### Data set of density, formation energy and mean nearest-neighbour distance for crystals that contain strontium

Here you will find calculated values of the density, formation energy and mean nearest-neighbour distance for 20 crystals that contain strontium. The calculations were done with MACE-MPA-0 in MACE. The mean atomic mass needs no calculation. It is given by the formula of each crystal.

```
crystal        structure  density (g/cm³)  formation energy (eV/atom)  mean atomic mass (u)  mean nearest-neighbour distance (Å)
SrAg2        cubic Laves             6.66                       -0.23                   101                                3.162
SrLa3As3S          P-6m2             4.69                       -1.45                    95                                2.925
Rb2Sr8Si3S5         Fmm2             3.36                       -0.99                    62                                2.883
SrSnP             P4/nmm             4.55                       -0.76                    79                                2.660
Sr2InSbN4           C2/m             6.51                       -0.21                    58                                2.342
BaSr2Zr3O9          Cmmm             5.39                       -3.36                    49                                2.265
BaSrTa2N2O4        I-42m             8.11                       -2.44                    68                                2.211
Sr3HfTa2O9          Cmmm             7.68                       -3.17                    63                                2.203
Sr2PtTeO6           I4/m             7.02                       -1.80                    59                                2.197
BaSrRhO4            I4mm             6.15                       -2.05                    56                                2.193
SrYPd4C4            F222             7.43                        0.37                    65                                2.188
SrHf2PbO6           Pmm2             8.61                       -3.13                    75                                2.168
SrSnO3            P6_3mc             4.87                       -2.16                    51                                2.165
Sr2GaSbO6          Fm-3m             6.04                       -2.37                    46                                2.162
Sr2ScNbO6         P4/mmm             4.92                       -3.18                    41                                2.161
Sr2ZrRuO6           I4/m             5.71                       -2.66                    46                                2.147
Sr7CaTi8O24        Pm-3m             4.83                       -3.29                    36                                2.129
Sr2CaTi2O7          I4mm             4.53                       -3.24                    35                                2.097
Sr2NbBiO6           Amm2             3.90                       -2.53                    57                                2.054
SrCu2O3             Cmmm             5.33                       -1.46                    44                                2.034
```

In most cases, a crystal whose mean atomic mass is higher also has a mean nearest-neighbour distance that is larger, although there are exceptions. Compare SrHf2PbO6 with Sr2InSbN4. Although SrHf2PbO6 has the higher mean atomic mass (75 u, against 58 u for Sr2InSbN4), its mean nearest-neighbour distance of 2.168 Å is smaller than the 2.342 Å of Sr2InSbN4. The largest mean nearest-neighbour distance in the table belongs to SrAg2, at 3.162 Å. The smallest belongs to SrCu2O3, at 2.034 Å. Not every crystal here is known to be makeable. Calculations like these cannot settle that, and some of the crystals exist only on paper.